### Data brief on crystals that contain hafnium: mean nearest-neighbour distance, density and band gap

The table lists 18 crystals that contain hafnium with their mean nearest-neighbour distance, density and band gap. I calculated all values with MS2 in GPAW.

| crystal | mean nearest-neighbour distance (Å) | density (g/cm³) | band gap (eV) |
|---|---|---|---|
| BaHfN2 (P4/nmm) | 2.229 | 8.004 | 1.37 |
| HfNi2Sn (Heusler) | 2.681 | 11.605 | 0.00 |
| HfMnIrGe (F-43m) | 2.659 | 14.300 | 0.38 |
| HfIr (P4/mmm) | 2.818 | 18.216 | 0.00 |
| HfPdGe (half-Heusler) | 2.627 | 10.640 | 0.59 |
| CaHfN2 (P4/nmm) | 2.116 | 6.521 | 1.93 |
| Hf3CN2 (P-3m1) | 2.266 | 13.529 | 0.00 |
| HfAl (Cmcm) | 2.742 | 9.195 | 0.00 |
| HfC (zinc blende) | 2.172 | 10.030 | 0.37 |
| HfTeF2 (P4/mmm) | 2.237 | 6.088 | 0.25 |
| HfAu2Sn (Heusler) | 2.925 | 14.896 | 0.00 |
| HfMo (CsCl type) | 2.849 | 12.804 | 0.00 |
| HfN (rock salt) | 2.254 | 13.949 | 0.00 |
| HfRhAs (half-Heusler) | 2.607 | 10.849 | 0.48 |
| HfO2 (P4_2/nmc) | 2.073 | 10.643 | 4.78 |
| HfSiO4 (F-43m) | 1.681 | 3.218 | 5.12 |
| HfPbO3 (cubic perovskite) | 2.234 | 10.256 | 2.45 |
| HfPbN2 (P4/nmm) | 2.119 | 10.813 | 0.59 |

- As a rule, the mean nearest-neighbour distance is larger where the density is higher, with some exceptions.
- I note an exception in HfN and HfAl. The density is 13.949 g/cm³ for HfN and 9.195 g/cm³ for HfAl, and the mean nearest-neighbour distance is 2.254 Å and 2.742 Å, so the mean nearest-neighbour distance of HfN is smaller.
- A second exception: HfO2 has the higher density (10.643 g/cm³ against 6.088 g/cm³ for HfTeF2), yet its mean nearest-neighbour distance is smaller (2.073 Å against 2.237 Å).
- For the 3 entries that contain oxygen, the mean density comes to 8.039 g/cm³. For the others it is 11.429 g/cm³.